This data set contains 11 crystals of space group Cc. For each, VASP with PBE provides the calculated band gap, density and volume per atom.

```
crystal   band gap (eV)  density (g/cm³)  volume per atom (Å³)
SiO2                5.5              2.1                15.807
GaP3O9              4.8              3.1                12.559
GeO2                3.3              3.4                16.902
SnO2                2.1              3.6                23.173
SiGeSnO6            2.4              4.4                13.164
Si2Ge3Sn            0.4              4.5                24.205
Cd3Se2S             0.6              5.1                28.516
In2SbAs             0.0              5.4                33.019
In3Sb2As            0.0              5.4                34.101
B3SbAs2             1.0              5.5                15.351
VWO5                0.0              6.6                11.382
```

At 6.6 g/cm³, the density of VWO5 is the highest in the table. SiO2 sits at the other end with 2.1 g/cm³. In most cases, a crystal whose band gap is larger has a lower density.

Compare B3SbAs2 with Si2Ge3Sn: B3SbAs2 has a larger band gap (1.0 eV against 0.4 eV), and still its density is higher (5.5 g/cm³ against 4.5 g/cm³). The 3 crystals that contain antimony have a mean density of 5.4 g/cm³. The others average 4.1 g/cm³. The density climbs at each step of the series SiO2 2.1 g/cm³, GeO2 3.4 g/cm³, SnO2 3.6 g/cm³, in which one element descends its group.